**Band gaps across crystals that contain arsenic, as calculated**

For 7 crystals that contain arsenic, the band gaps were calculated with rSCAN in GPAW 26.7.0, and the table gathers the results. Before these calculations, the crystal structures were relaxed with PBEsol. No calculation is behind the mean atomic mass. The formula of each crystal determines it.

| crystal | mean atomic mass (u) | band gap (eV) |
|---|---|---|
| Cd2AsCl (P3m1) | 83.8 | 0.000 |
| GaInAsP (R3m) | 72.6 | 0.301 |
| AlIn2As2P (Pm) | 72.9 | 0.918 |
| Al2InAsP2 (I-4m2) | 50.9 | 1.834 |
| In4As3P (P-43m) | 89.4 | 0.314 |
| Ga2InAs3 (C222) | 79.8 | 0.501 |
| Al2AsP (R3m) | 40.0 | 1.706 |

Sorting the table by mean atomic mass reveals a broad trend: crystals with a higher mean atomic mass mostly have a smaller band gap. Ga2InAs3 and GaInAsP do not fit the pattern. The mean atomic mass of Ga2InAs3, 79.8 u, is higher than that of GaInAsP, 72.6 u, but its band gap is larger: 0.501 eV versus 0.301 eV.